Crystals of space group Pm-3m and their calculated lattice parameter a and transverse speed of sound

We consider 10 crystals of space group Pm-3m. Their lattice parameter a and transverse speed of sound, given in the table, are results of PBE+D3(BJ) calculations carried out in CP2K. The column of mean atomic masses is derived from the formulas and not from the calculations.

```
crystal,a (Å),transverse speed of sound (km/s),mean atomic mass (u)
K3LiI4,6.8165,1.5,78.98
KLi3I4,6.2927,1.8,70.94
Ba3PbO,5.5305,2.1,127.04
Sr3BiAs,5.8323,2.1,109.35
Sr3BiP,5.7278,2.3,100.56
Sn4As3P,5.7115,2.5,91.32
Sr3PbO,5.1821,2.5,97.21
Sr3BiN,5.2241,2.6,97.17
Sn4AsP3,5.6102,2.7,80.34
Ca3PbO,4.8402,3.1,68.69
```

Among these crystals, Ca3PbO has the highest transverse speed of sound and K3LiI4 the lowest. A higher transverse speed of sound is generally accompanied by a smaller lattice parameter a in this table. One exception is Sn4AsP3. Its transverse speed of sound of 2.7 km/s exceeds the 2.5 km/s of Sr3PbO, while its lattice parameter a, at 5.6102 Å, is larger than that of Sr3PbO, at 5.1821 Å. Sn4As3P and Ba3PbO provide another counterexample. With 2.5 km/s against 2.1 km/s, Sn4As3P has the higher transverse speed of sound of the two, but its lattice parameter a, 5.7115 Å, is larger than the value of 5.5305 Å for Ba3PbO.